This table gives the maximum zone-centre phonon frequency without LO shift, minimum optical phonon frequency and band gap of 16 crystals that contain cadmium. The figures were calculated, using HSE06 within the unnamed code.

| crystal | max. phonon at Γ, no LO shift (cm⁻¹) | min. optical phonon at Γ (cm⁻¹) | band gap (eV) |
|---|---|---|---|
| CdGeSe2 (P4/mmm) | 154.18 | -121 | 0.00 |
| CdPbS2 (P4/mmm) | 171.93 | -33 | 0.00 |
| AlCd2AuSe4 (I-42m) | 344.35 | 16 | 1.20 |
| CdSnPb2Se4 (R3m) | 161.31 | 30 | 0.66 |
| Be4CdTe5 (I-4m2) | 522.20 | 43 | 2.48 |
| CdWN2 (P6_3/mmc) | 718.77 | 45 | 0.00 |
| CdCuAgSiS4 (I-4) | 510.71 | 50 | 2.15 |
| Cd2Sn2AsP3 (C2) | 345.04 | 58 | 0.92 |
| HfCdN2 (P3m1) | 673.18 | 67 | 2.20 |
| Cd2SnO4 (Pbam) | 624.08 | 77 | 2.09 |
| MgCdS2 (P4/mmm) | 275.34 | 83 | 1.23 |
| SrCd3O4 (Pm-3m) | 444.32 | 97 | 1.00 |
| CaCd3O4 (Pm-3m) | 402.84 | 103 | 1.23 |
| Cd2Pt (antifluorite) | 131.23 | 119 | 0.00 |
| Y2CdSiO6 (R-3) | 742.69 | 129 | 5.22 |
| CdCN2 (R-3m) | 2056.08 | 179 | 3.65 |

As a general trend, a crystal with a larger band gap tends to have a higher maximum zone-centre phonon frequency without LO shift too. One case running against this is MgCdS2, whose band gap (1.23 eV) exceeds that of CdWN2 (0.00 eV) while its maximum zone-centre phonon frequency without LO shift (275.34 cm⁻¹) is lower than that of CdWN2 (718.77 cm⁻¹).

In the table, a negative frequency stands for an imaginary one. An imaginary frequency means that the structure is not stable in this form.